The change in volume per atom and distance to the site's neighbours shown for the following 8 point defects in crystals that contain aluminium were obtained by calculation, with SevenNet-0+D3(BJ) as the method and SevenNet 0.13.0 as the code.

```
crystal     crystal structure                                                                defect  change in volume (%)  mean distance to neighbours (Å)
AlAgO2                   R-3m                                            Pb-doped, cell of 28 atoms                   6.5                           2.1773
Al2B2AsPN2              P-6m2                                            Te-doped, cell of 32 atoms                   2.5                           2.0753
LaSc2AlO6                  R3                                            Sn-doped, cell of 40 atoms                   1.9                           2.1223
AlN                       R3m  Pb-doped, +2.25% biaxial strain in the (111) plane, cell of 32 atoms                   1.8                           2.1837
AlGa2N3                  P3m1                                                               16.7% C                   1.2                           1.9840
ScAlInN3                 P3m1                                             C-doped, cell of 48 atoms                   0.9                           2.2348
Al2GaInP4                 R3m                                            Se-doped, cell of 32 atoms                   0.6                           2.5026
Al3Ga3Fe2                P2/m                                            Li-doped, cell of 32 atoms                  −0.3                           2.5896
```

The distance to the site's neighbours ranges from 1.9840 Å for AlGa2N3 with 16.7% C to 2.5896 Å for Li-doped Al3Ga3Fe2. As a rule, the change in volume per atom is smaller where the distance to the site's neighbours is larger, though the trend is not strict. The trend does not hold for Pb-doped AlAgO2 and AlGa2N3 with 16.7% C. Although Pb-doped AlAgO2 has a larger distance to the site's neighbours (2.1773 Å versus 1.9840 Å), its change in volume per atom is larger, at 6.5 % compared with 1.2 %. The 4 crystals that contain nitrogen have a mean distance to the site's neighbours of 2.1195 Å, while the others have a mean of 2.3479 Å.